This table covers 10 crystals of space group Im-3m. It gives their linear thermal expansion coefficient at 300 K and Young's modulus, calculated with PET-OMAD-S. The program was UPET 0.3.1.

\begin{tabular}{lrr}
\hline
crystal & linear thermal expansion at 300 K (×10⁻⁶/K) & Young's modulus (GPa) \\
\hline
Sc3AlIr4 & 8 & 218.7 \\
Sc3TiRu4 & 9 & 155.5 \\
Mg4AgAu3 & 21 & 83.3 \\
Al4Rh3Ir & 9 & 264.9 \\
Sc4Ag3Rh & 16 & 100.7 \\
Al4Ni3Pt & 14 & 140.9 \\
Mg4TlAg3 & 26 & 56.8 \\
Sc4Cu3Ag & 14 & 100.6 \\
Sc3ZrRu4 & 9 & 157.1 \\
Sc4CuRu3 & 10 & 139.9 \\
\hline
\end{tabular}

The Young's modulus ranges from 56.8 GPa for Mg4TlAg3 to 264.9 GPa for Al4Rh3Ir. As a rule, the Young's modulus is lower where the linear thermal expansion coefficient at 300 K is larger. The rule is not strict. Compare Al4Rh3Ir and Sc3AlIr4. The linear thermal expansion coefficient at 300 K of Al4Rh3Ir is larger: 9 ×10⁻⁶/K against 8 ×10⁻⁶/K. But its Young's modulus is higher: 264.9 GPa against 218.7 GPa.